Results for crystals that contain aluminium: basal-plane phonon-limited hole mobility at 300 K, estimated Vickers hardness and phonon-limited electron mobility at 300 K

This table gives calculated values, not measured ones: the basal-plane phonon-limited hole mobility at 300 K, estimated Vickers hardness and phonon-limited electron mobility at 300 K of 10 crystals that contain aluminium, obtained with PBEsol in Quantum ESPRESSO 7.5. The mobility also draws on other calculations: HSE06 bands from VASP, and GGA electron–phonon couplings from Quantum ESPRESSO. We take the mean atomic mass from the formula, not from the calculations.

\begin{tabular}{lrrrr}
\hline
crystal & basal-plane phonon-limited hole mobility at 300 K (cm²/(V s)) & estimated Vickers hardness (GPa) & mean atomic mass (u) & electron mobility at 300 K (cm²/(V s)) \\
\hline
AlInAs2 (P-4m2) & 377 & 5 & 73 & 3040.0 \\
AlBAs2 (R3m) & 857 & 9 & 47 & 385.3 \\
AlIn2N3 (I-4m2) & 76 & 10 & 50 & 1435.3 \\
InAlN2 (R3m) & 67 & 11 & 42 & 1195.3 \\
Al2InN3 (P3m1) & 39 & 13 & 35 & 788.0 \\
GaAlN2 (R3m) & 83 & 17 & 31 & 1297.1 \\
Al2InBN4 (P-42m) & 118 & 18 & 29 & 763.2 \\
AlB2PN2 (P3m1) & 123 & 20 & 18 & 161.4 \\
AlB2N3 (I-4m2) & 88 & 33 & 15 & 540.6 \\
AlB3N4 (P-4m2) & 56 & 38 & 14 & 352.7 \\
\hline
\end{tabular}

Ranking the crystals by mean atomic mass and by phonon-limited electron mobility at 300 K gives broadly similar orders, with a higher mean atomic mass usually meaning a higher phonon-limited electron mobility at 300 K. The tendency does not hold between AlBAs2 and GaAlN2: the mean atomic mass is 47 u for AlBAs2 and 31 u for GaAlN2, but the phonon-limited electron mobility at 300 K is 385.3 cm²/(V s) for AlBAs2 and 1297.1 cm²/(V s) for GaAlN2, so AlBAs2 has the lower phonon-limited electron mobility at 300 K. The phonon-limited electron mobility at 300 K ranges from 161.4 cm²/(V s) for AlB2PN2 to 3040.0 cm²/(V s) for AlInAs2.